The table lists the lattice parameter a and maximum atomic spin moment of 6 crystals with the Heusler structure, calculated with LDA in CP2K 2026.2.

| crystal | a (Å) | max. spin moment of an atom (μB) |
|---|---|---|
| Mg2MnIn | 6.7405 | 4.1 |
| MnNi2Sn | 5.8960 | 3.7 |
| MnNi2Ge | 5.6476 | 3.5 |
| MnNi2Si | 5.5614 | 3.4 |
| MnCo2Si | 5.5118 | 3.1 |
| MnFe2Si | 5.4779 | 2.7 |

Mg2MnIn has the largest maximum atomic spin moment in the table, 4.1 μB, and MnFe2Si the smallest, 2.7 μB. Without exception, the order by maximum atomic spin moment repeats the order by lattice parameter a.

The maximum atomic spin moment rises step by step along MnNi2Si 3.4 μB, MnNi2Ge 3.5 μB, MnNi2Sn 3.7 μB, where one element is replaced by the next in its group. Average maximum atomic spin moment of the 3 crystals that contain silicon: 3.1 μB. Of the others: 3.8 μB.